## Computed band gaps: crystals that contain caesium

We calculated the band gaps for 10 crystals that contain caesium and collected the results in the table below. The method was HSE06@PBE, and the program was GPAW. The structures used here came from an earlier relaxation with PBE. The mean atomic mass depended only on the formula, so it was not part of the calculated results.

\begin{tabular}{lrrr}
\hline
crystal & structure & mean atomic mass (u) & band gap (eV) \\
\hline
CsLiSO4 & P6\_3 & 33.7 & 7.15 \\
Cs2LiYCl6 & Fm-3m & 57.4 & 6.56 \\
Cs2Pb2Cl5F & Amm2 & 87.6 & 3.30 \\
Cs2CdPbBr2Cl4 & P4/mmm & 88.7 & 2.72 \\
Cs2RbBr3 & I4/mmm & 98.5 & 5.30 \\
CsRb3I2Br2 & I4/mmm & 100.4 & 4.75 \\
Cs2HfI3Cl3 & R3m & 103.5 & 3.85 \\
Cs3KAg2Sb2 & Pm & 112.1 & 1.63 \\
Cs2Sn2I3Br3 & Pmmm & 112.4 & 0.92 \\
Cs4CdHgTe2 & R-3m & 137.5 & 2.27 \\
\hline
\end{tabular}

When we sorted the crystals by band gap, the mean atomic mass mostly went the other way: where the band gap was larger, the mean atomic mass was usually lower. Not all crystals followed this. Compared with Cs2Pb2Cl5F, Cs2RbBr3 had a larger band gap, 5.30 eV against 3.30 eV, and still a higher mean atomic mass, 98.5 u against 87.6 u. The band gap was largest for CsLiSO4 at 7.15 eV and smallest for Cs2Sn2I3Br3 at 0.92 eV.

These results did not show whether each of the crystals can be made in practice, and some of them exist only on paper.